**A look at lattice parameters a in crystals of space group P3m1 that contain sulfur**

Here are 18 crystals of space group P3m1 that contain sulfur, with their lattice parameters a as calculated with rev-vdW-DF2 using CP2K. The column for mean atomic mass is the exception here: it is read off the formula, not computed.

```
crystal     a (Å)  mean atomic mass (u)
HfReSe2S2   3.449                 97.79
Cd6TeSe2S3  4.323                 88.02
NbWTe2S2    3.450                 99.34
TiWTe2S2    3.448                 91.84
TaW3Se6S2   3.314                105.87
HfMoTeS3    3.383                 83.04
NbSn2Se3S3  3.699                 73.71
Nb4Se3S5    3.378                 64.07
ReWTe2S2    3.343                114.89
NbMoSeS3    3.300                 60.67
TaMoSeS3    3.288                 75.34
HfTeS       3.787                112.72
HfTiSe2S2   3.587                 74.74
GeSn2Se3S3  3.748                 71.46
MoSn2Se3S3  3.666                 74.05
Cd2SO       3.890                 68.22
Ta2WMoS8    3.244                 74.85
TiPbSe2S2   3.730                 79.52
```

Looking at lattice parameter a alone, Cd6TeSe2S3 leads with 4.323 Å, and Ta2WMoS8 trails with 3.244 Å. Knowing the mean atomic mass of a crystal here says little about its lattice parameter a. Split the table in two. The 3 crystals that contain tantalum average 3.282 Å in lattice parameter a, the remainder 3.612 Å.